**Crystals that contain oxygen: Debye temperature, band gap, Poisson's ratio and elastic constant C33**

This table holds calculated values for 12 crystals that contain oxygen. It gives their Debye temperature, band gap, Poisson's ratio and elastic constant C33. PBEsol in VASP was used.

| crystal | elastic Debye temperature (K) | band gap (eV) | Poisson's ratio | C33 (GPa) |
|---|---|---|---|---|
| W3MoO12 (P4/mmm) | 620.5 | 0.205 | 0.2752 | 631.2 |
| YTaSiGeO8 (I-4m2) | 562.2 | 3.472 | 0.3131 | 486.8 |
| HfGe2SnO8 (I-4m2) | 514.8 | 2.366 | 0.3170 | 433.3 |
| KLaHf2O6 (P4/mmm) | 493.7 | 3.416 | 0.2699 | 380.7 |
| ScGa2InO6 (P-3m1) | 552.4 | 2.133 | 0.3151 | 277.9 |
| YAlO3 (R-3) | 566.9 | 4.735 | 0.3265 | 276.2 |
| TiZnO3 (R-3) | 521.5 | 3.032 | 0.3583 | 261.9 |
| YInCd2O5 (P6_3/mmc) | 316.8 | 0.971 | 0.3810 | 185.3 |
| SrPdO2 (P4/mmm) | 415.4 | 0.000 | 0.2857 | 142.5 |
| CdCoO2 (P-4m2) | 231.1 | 0.000 | 0.4369 | 120.2 |
| LiAu3O2 (R-3m) | 124.7 | 0.934 | 0.4516 | 101.5 |
| CsCdCO3F (P-6m2) | 263.5 | 1.400 | 0.3569 | 85.9 |

The largest value of the Poisson's ratio is 0.4516, for LiAu3O2. The smallest is 0.2699, for KLaHf2O6. Crystals with a higher Poisson's ratio mostly have a lower elastic constant C33. One exception is HfGe2SnO8. It has a higher Poisson's ratio than SrPdO2 (0.3170 against 0.2857), but a higher elastic constant C33 (433.3 GPa against 142.5 GPa). Compare W3MoO12 (Poisson's ratio 0.2752) with KLaHf2O6 (Poisson's ratio 0.2699). The Poisson's ratio is nearly the same. The elastic constant C33 is not: 631.2 GPa against 380.7 GPa. The 3 crystals that contain cadmium have a mean Poisson's ratio of 0.3916. The others have a mean of 0.3236.

With PBEsol, band gaps usually come out smaller than measured.